Using VASP at the r2SCAN0 level, we have calculated the minimum direct gaps of 8 crystals of two elements. The results are collected in the table below. The geometries used here were obtained from earlier relaxations with PBEsol. Unlike the other columns, the mean atomic mass is determined by the formula and not by calculation.

| crystal | structure | mean atomic mass (u) | minimum direct gap (eV) |
|---|---|---|---|
| ZnF2 | P3_121 | 34 | 7.4 |
| ZrO2 | P4_2/nmc | 41 | 7.0 |
| Cr2O3 | R-3c | 30 | 6.1 |
| GeO2 | P4_2/mnm | 35 | 4.7 |
| ZrSe2 | Pca2_1 | 83 | 2.4 |
| Si9Ge | Imm2 | 33 | 2.1 |
| MoSi2 | P6_222 | 51 | 2.0 |
| Si7Ge | P-43m | 34 | 1.7 |

For the crystals listed, knowledge of the mean atomic mass gives little indication of the minimum direct gap. ZnF2 shows the largest minimum direct gap of the set (7.4 eV). At the other end lies Si7Ge, with 1.7 eV. Among the 3 crystals that contain silicon, the mean minimum direct gap is 1.9 eV. The remaining crystals have a mean of 5.5 eV.